# Computed formation energy, density and volume per atom for crystals that contain arsenic

The formation energy, density and volume per atom of 12 crystals that contain arsenic are given below. Each value is a calculated result. The calculations used LDA in GPAW 26.7.0.

| crystal | formation energy (eV/atom) | density (g/cm³) | volume per atom (Å³) |
|---|---|---|---|
| Nb4AsP3 (C2) | -1.033 | 7.16 | 15.64 |
| BaFe2As2 (I4/mmm) | -0.665 | 7.18 | 18.46 |
| Ga2AsP (Ima2) | -0.343 | 4.81 | 21.16 |
| BaZn2As2 (Pnma) | -0.690 | 6.39 | 21.71 |
| Mg6BiAs3 (Cm) | -0.518 | 4.38 | 22.00 |
| AlGa2As3 (P3m1) | -0.366 | 4.85 | 22.34 |
| Y4As2S3 (P-6m2) | -1.742 | 4.65 | 23.86 |
| Al2GaSbAs2 (P3m1) | -0.277 | 4.50 | 24.29 |
| Ga4As2BrCl (Pm) | -0.318 | 4.34 | 26.01 |
| Ga2In2SbAs3 (Amm2) | -0.190 | 5.70 | 26.07 |
| In4As3P (I-42m) | -0.216 | 5.59 | 26.53 |
| Al3Ga3Sb5As (P3m1) | -0.164 | 5.00 | 26.97 |

Of all crystals here, Al3Ga3Sb5As has the highest formation energy. Its value is -0.164 eV/atom. The lowest formation energy is that of Y4As2S3, at -1.742 eV/atom. Crystals with a larger volume per atom mostly have a higher formation energy as well. This is a tendency, not a strict rule. Compare Y4As2S3 with Ga2AsP. The volume per atom is larger for Y4As2S3, at 23.86 Å³ against 21.16 Å³. The formation energy of Y4As2S3, -1.742 eV/atom, is nevertheless lower than that of Ga2AsP, -0.343 eV/atom. Y4As2S3 and Al2GaSbAs2 have nearly the same volume per atom, 23.86 Å³ and 24.29 Å³. Their formation energy differs clearly, -1.742 eV/atom against -0.277 eV/atom.